Calculated mean nearest-neighbour distance and Young's modulus of crystals that contain palladium

For 11 crystals that contain palladium, the table gives the mean nearest-neighbour distance and Young's modulus as we calculate them with MACE-MPA-0, using MACE.

| crystal | structure | mean nearest-neighbour distance (Å) | Young's modulus (GPa) |
|---|---|---|---|
| Pd4Te5S3 | R3 | 2.5782 | 32 |
| MgPdF4 | Cmmm | 2.0578 | 85 |
| CoPdGe2 | P2_1 | 2.4094 | 95 |
| ZnNi2PdSb4 | P2/m | 2.6395 | 96 |
| ScFePd | Imma | 2.6556 | 105 |
| EuPdRuAs2 | P4/nmm | 2.6732 | 107 |
| PdPt | P4/mmm | 2.7774 | 162 |
| Pd3PtRu2Si3 | Amm2 | 2.4333 | 166 |
| Ga2PdPt5 | I4/mmm | 2.7843 | 168 |
| FeNi2Pd | R3m | 2.5414 | 207 |
| Fe4Ni3PdB8 | Cm | 1.9453 | 237 |

For these crystals, the Young's modulus tells us little about the mean nearest-neighbour distance: the two show no clear relation. Fe4Ni3PdB8 gives the smallest mean nearest-neighbour distance we find in this table, 1.9453 Å, while Ga2PdPt5 gives the largest mean nearest-neighbour distance, 2.7843 Å.